The following table holds Poisson's ratio, longitudinal speed of sound and mean nearest-neighbour distance of 10 crystals of three elements, as computed with PET-MAD-S 1.6 in UPET.

\begin{tabular}{lrrrr}
\hline
crystal & structure & Poisson's ratio & longitudinal speed of sound (km/s) & mean nearest-neighbour distance (Å) \\
\hline
LiBiBr6 & R-3 & 0.3863 & 2.000 & 2.718 \\
CaLa3Sn2 & P-3m1 & 0.3072 & 3.437 & 3.315 \\
LaRuC & P4/nmm & 0.2876 & 4.720 & 2.422 \\
Ga2InN3 & I-4m2 & 0.2837 & 6.639 & 1.992 \\
TaNbBi2 & Imm2 & 0.2751 & 4.078 & 2.866 \\
TaNbC2 & P-6 & 0.2704 & 6.705 & 2.139 \\
CsSnAs & P6\_3mc & 0.2398 & 2.898 & 3.023 \\
AlGa4N5 & R-3m & 0.2396 & 8.230 & 2.084 \\
HfMoP2 & Imm2 & 0.2297 & 5.787 & 2.507 \\
HfTi3C4 & P4/mmm & 0.1966 & 8.074 & 2.161 \\
\hline
\end{tabular}

The table shows the longitudinal speed of sound mostly running against the mean nearest-neighbour distance: larger mean nearest-neighbour distance, lower longitudinal speed of sound. CaLa3Sn2 and LiBiBr6 do not fit the tendency. With the larger mean nearest-neighbour distance (3.315 Å against 2.718 Å), CaLa3Sn2 still has the higher longitudinal speed of sound (3.437 km/s against 2.000 km/s).

The comparison of HfTi3C4 with Ga2InN3 yields a further exception. Here HfTi3C4 shows the larger mean nearest-neighbour distance, 2.161 Å against 1.992 Å for Ga2InN3, and still its longitudinal speed of sound is higher, namely 8.074 km/s rather than 6.639 km/s. The mean nearest-neighbour distance spans from 1.992 Å for Ga2InN3 to 3.315 Å for CaLa3Sn2.